The following table reports calculated work function, surface energy and mean nearest-neighbour distance for 7 films with (001) faces, obtained with PBEsol in GPAW.

```
crystal       crystal structure    film  work function (eV)  surface energy (J/m²)  mean nearest-neighbour distance (Å)
Si(001)                I4_1/amd  10.6 Å               4.421                   0.99                                 2.44
Mo(001)                     bcc   9.4 Å               3.958                   3.53                                 2.63
PdF2(001)                rutile   5.2 Å               5.587                   0.59                                 1.98
CoIrGe2(001)               P2_1   4.8 Å               4.765                   1.34                                 2.37
Co(001)                     fcc   5.2 Å               4.876                   3.02                                 2.43
Al4Co(001)                 I4/m   3.8 Å               4.025                   1.15                                 2.50
GeSb(001)             rock salt  11.4 Å               4.633                   0.39                                 2.74
```

- Among the crystals considered, PdF2(001) has the largest work function (5.587 eV), whereas Mo(001) has the smallest work function (3.958 eV).
- A larger work function is, for most of the crystals, accompanied by a smaller mean nearest-neighbour distance.
- For GeSb(001) and Al4Co(001) the trend is reversed: GeSb(001) has the larger work function of the two (4.633 eV against 4.025 eV), while its mean nearest-neighbour distance is larger (2.74 Å against 2.50 Å).